Density of states near the Fermi level, maximum shift of a host atom and outward shift of the neighbours for a set of point defects in crystals that contain carbon

The table lists density of states near the Fermi level, maximum shift of a host atom and outward shift of the neighbours for 15 point defects in crystals that contain carbon. All values were calculated with PBEsol in GPAW 26.7.0.

| crystal | crystal structure | defect | DOS within 0.4 eV of the Fermi level (states/eV per atom) | max. shift of a host atom (Å) | mean outward shift of neighbours (Å) |
|---|---|---|---|---|---|
| SiGe2C | P-4m2 | C-on-Si antisite, cell of 32 atoms | 0.08 | 0.276 | −0.271 |
| Si2GeC | P3m1 | C vacancy (site 1 of 3), cell of 35 atoms | 0.23 | 1.369 | −0.225 |
| Si3GeC2 | P3m1 | Ge vacancy, cell of 23 atoms | 0.21 | 2.195 | −0.100 |
| GaMo2C | P6_3/mmc | Ga-on-Mo antisite, cell of 32 atoms | 0.58 | 0.095 | −0.041 |
| WSiC2 | P3m1 | W vacancy (site 1 of 2), −0.5% biaxial strain in the (0001) plane, cell of 31 atoms | 0.36 | 0.099 | −0.018 |
| Si3GeSn2C4 | R3m | C vacancy (site 2 of 4), cell of 29 atoms | 0.24 | 0.197 | −0.018 |
| TiTa2C3 | Immm | Ti-on-Ta antisite, cell of 30 atoms | 0.30 | 0.016 | −0.015 |
| ZrTa2C3 | P2/m | Ta vacancy (site 3 of 3), cell of 23 atoms | 0.25 | 0.084 | 0.045 |
| ScTaC2 | P6_3/mmc | Sc-on-Ta antisite, cell of 32 atoms | 0.22 | 0.317 | 0.051 |
| TiTaC | P3m1 | C vacancy, cell of 26 atoms | 0.74 | 0.098 | 0.069 |
| HfC | rock salt | Hf vacancy, cell of 31 atoms | 0.25 | 0.088 | 0.088 |
| TaSi3C4 | P3m1 | Si vacancy (site 2 of 3), cell of 31 atoms | 0.24 | 0.197 | 0.172 |
| SnGeSiC | P3m1 | Sn vacancy, cell of 35 atoms | 0.20 | 0.458 | 0.328 |
| Si7C | P-43m | Si-on-C antisite, cell of 32 atoms | 0.07 | 0.365 | 0.365 |
| Si4Ge3C | Amm2 | C-on-Si antisite (next to 2 C), cell of 32 atoms | 0.25 | 0.566 | 0.560 |

Of all entries, the Ge vacancy in Si3GeC2 has the largest maximum shift of a host atom (2.195 Å) and the Ti-on-Ta antisite in TiTa2C3 the smallest (0.016 Å). Where the density of states near the Fermi level is higher, the maximum shift of a host atom is usually smaller.

Compare the C vacancy in Si2GeC (density of states near the Fermi level 0.23 states/eV per atom, maximum shift of a host atom 1.369 Å) with the C-on-Si antisite in SiGe2C (density of states near the Fermi level 0.08 states/eV per atom, maximum shift of a host atom 0.276 Å). The C vacancy in Si2GeC has the higher density of states near the Fermi level, yet the larger maximum shift of a host atom. The mean maximum shift of a host atom is 0.843 Å for the 6 crystals that contain germanium and 0.151 Å for all others.